Crystals of space group P2_1/m: band gap, volume per atom and density

Calculated band gap, volume per atom and density are given for 12 crystals of space group P2_1/m. The calculations used optB88-vdW and were run in CP2K.

| crystal | band gap (eV) | volume per atom (Å³) | density (g/cm³) |
|---|---|---|---|
| Sn2Te | 0.000 | 38.531 | 5.244 |
| Mo2Te3Se | 0.000 | 26.176 | 6.911 |
| Re2Te3Se | 0.000 | 25.771 | 8.959 |
| SnSeS | 0.609 | 25.538 | 4.979 |
| GeSeS | 0.000 | 22.154 | 4.589 |
| Mo2SeS3 | 0.829 | 19.346 | 5.251 |
| Si2PbN4 | 0.904 | 13.323 | 5.687 |
| Nb2O5 | 2.531 | 12.755 | 4.944 |
| Si2SnN4 | 2.214 | 12.556 | 4.362 |
| HfSi2N4 | 2.337 | 12.368 | 5.575 |
| Si2GeN4 | 3.508 | 11.254 | 3.896 |
| Sc3AlN4 | 0.339 | 10.710 | 4.223 |

Crystals with a larger band gap tend to have a smaller volume per atom, though not in every case. A counterexample is Nb2O5 against Sc3AlN4: its band gap is larger (2.531 eV against 0.339 eV), but its volume per atom of 12.755 Å³ is larger than the 10.710 Å³ of Sc3AlN4. A mean band gap of 2.241 eV is found for the 4 crystals that contain silicon, and one of 0.538 eV for the rest.